# Computed surface energy and mean nearest-neighbour distance for a set of films that contain nitrogen

Listed below are the surface energy and mean nearest-neighbour distance of 12 films that contain nitrogen, each computed at the PET-MAD-S 1.6 level with UPET.

| crystal | crystal structure | film | surface energy (J/m²) | mean nearest-neighbour distance (Å) |
|---|---|---|---|---|
| BN(10-10) | wurtzite | 6.6 Å | -0.491 | 1.4177 |
| TiN(001) | rock salt | 12.6 Å | 1.309 | 2.0729 |
| Sc3In2N5(100) | C2/m | 9.2 Å | 2.661 | 2.1467 |
| ZrMoN2(11-20) | P-6m2 | 4.4 Å | 2.345 | 2.1079 |
| B2AsN(010) | C2/m | 6.5 Å | 0.355 | 1.6021 |
| Sc3AlN4(010) | C2/m | 7.7 Å | 3.007 | 2.0419 |
| Sc3AlInN5(110) | I4mm | 8.9 Å | 1.126 | 2.1167 |
| TaNbN2(100) | Imm2 | 8.9 Å | 3.372 | 2.1442 |
| Sc3Al2N5(100) | C2/m | 3.5 Å | 2.321 | 1.9845 |
| Li4NCl(11-20) | R-3m | 5.4 Å | 0.539 | 1.9917 |
| WN(10-10) | wurtzite | 10.0 Å | 0.714 | 1.9871 |
| Ta2NbN3(10-10) | P-62m | 9.0 Å | 3.248 | 2.0438 |

The surface energy tended to be higher where the mean nearest-neighbour distance was larger, with some exceptions. The trend was broken by Sc3AlInN5(110) and Sc3AlN4(010): although the mean nearest-neighbour distance was larger for Sc3AlInN5(110) (2.1167 Å) than for Sc3AlN4(010) (2.0419 Å), the surface energy of Sc3AlInN5(110) was lower, at 1.126 J/m² against 3.007 J/m². With 1.9845 Å and 1.9871 Å, Sc3Al2N5(100) and WN(10-10) hardly differed in mean nearest-neighbour distance. Their surface energy, however, was 2.321 J/m² and 0.714 J/m². With 3.372 J/m², TaNbN2(100) showed the highest surface energy of all entries. At the other end, the surface energy of BN(10-10) was -0.491 J/m².